Results for substitution energy, change in volume per atom, distance to the site's neighbours and gap between filled and empty levels of ruthenium-doped crystals

The table lists the substitution energy, change in volume per atom, distance to the site's neighbours and gap between filled and empty levels of 10 ruthenium-doped crystals, as calculated with PBEsol in the unnamed plane-wave code.

\begin{tabular}{lrrrrrr}
\hline
crystal & crystal structure & defect & substitution energy (eV) & change in volume (\%) & mean distance to neighbours (Å) & gap between filled and empty levels (eV) \\
\hline
MgTa2O6 & P4\_2/mnm & Ru-doped, cell of 36 atoms & 7.473 & -0.8 & 1.95 & 0.6 \\
Ta2O5 & Cmmm & Ru-doped, cell of 28 atoms & 7.849 & -1.1 & 1.94 & 0.2 \\
Al2O3 & R-3c & Ru-doped, cell of 70 atoms & 7.059 & 1.0 & 2.02 & 0.2 \\
PbSe & rock salt & Ru-doped, cell of 54 atoms & 2.720 & -2.1 & 2.56 & 0.1 \\
ZnTe & zinc blende & Ru-doped, cell of 32 atoms & 3.080 & -0.4 & 2.57 & 0.0 \\
Cu2ZnSnS4 & I-42m & Ru-doped, cell of 40 atoms & 2.401 & 0.1 & 2.23 & 0.0 \\
LaAlO3 & R-3c & Ru-doped, cell of 40 atoms & 6.732 & 1.8 & 2.01 & 0.0 \\
Zr2AuIrSn2 & R3m & Ru-doped, cell of 24 atoms & 1.378 & 0.0 & 2.70 & 0.0 \\
BaSr2Ti3O9 & P-3m1 & Ru-doped, cell of 30 atoms & 6.694 & -0.1 & 1.96 & 0.0 \\
SrTiO3 & I4/mcm & Ru-doped, cell of 40 atoms & 6.779 & 0.1 & 1.96 & 0.0 \\
\hline
\end{tabular}

A tendency is seen for the distance to the site's neighbours to fall as the substitution energy rises: a higher substitution energy mostly goes with a smaller distance to the site's neighbours. This tendency is not followed by Ru-doped Al2O3 and Ru-doped BaSr2Ti3O9. Although Ru-doped Al2O3 has the higher substitution energy (7.059 eV, compared with 6.694 eV for Ru-doped BaSr2Ti3O9), its distance to the site's neighbours of 2.02 Å is larger than the 1.96 Å of Ru-doped BaSr2Ti3O9. The energies listed are those of neutral defects, with the atoms added or removed taken from or given to the pure elements.